## Properties of single layers: band gap and ionisation energy

For 8 single layers, the band gap and ionisation energy were calculated with PW91, using GPAW, and are collected in the table. The calculations were performed on structures relaxed in advance with PBEsol.

```
crystal   band gap (eV)  ionisation energy (eV)
GeSnO4            2.945                   8.470
MgCdCl4           4.293                   7.928
CaMg2Br6          4.678                   7.427
GeSnSeO3          2.024                   6.734
GaS               2.560                   6.317
Ti2Se3S           0.400                   6.071
BiSb3S6           0.731                   5.919
GeSnSe4           0.254                   5.767
```

Where the band gap is larger, the ionisation energy is usually higher too. An exception is seen for CaMg2Br6 and GeSnO4: CaMg2Br6 has the larger band gap of the two (4.678 eV against 2.945 eV), yet its ionisation energy is lower (7.427 eV against 8.470 eV). The ionisation energy is highest for GeSnO4 and lowest for GeSnSe4, with values of 8.470 eV and 5.767 eV respectively.